### Crystals of space group P6_3mc that contain carbon, formation energy, elastic constant C12 and elastic constant C44

Below are formation energy, elastic constant C12 and elastic constant C44 of 13 crystals of space group P6_3mc that contain carbon, calculated with PET-OMat-S using UPET.

```
crystal  formation energy (eV/atom)  C12 (GPa)  C44 (GPa)
TiGeC2                        0.199      104.4       43.3
SnC                           0.744       67.7       79.3
Ga5C3N                        0.316       89.7       81.0
RuBC                          0.259      174.3        8.4
TaAlMoC                      −0.378       81.3      123.7
HfCrAlC                      −0.396       69.5      118.9
In5C3N                        0.778       77.0       48.4
Si2SnC3                       0.229       83.6      108.5
HfTiC2                       −0.397      197.2       96.9
ScAuC                         0.076      147.1       55.3
TaNbCN                       −0.821      148.5      155.2
TaCrAlC                      −0.325       85.1      124.5
NbCrAlC                      −0.312       81.6      123.3
```

The highest elastic constant C44 belongs to TaNbCN (155.2 GPa) and the lowest to RuBC (8.4 GPa). Crystals with a higher elastic constant C44 mostly have a lower formation energy. SnC and TiGeC2 go against this: SnC has the higher elastic constant C44 (79.3 GPa vs 43.3 GPa), yet its formation energy is higher (0.744 eV/atom vs 0.199 eV/atom). The elastic constant C44 averages 134.5 GPa over the 3 crystals that contain tantalum and 76.3 GPa over the rest.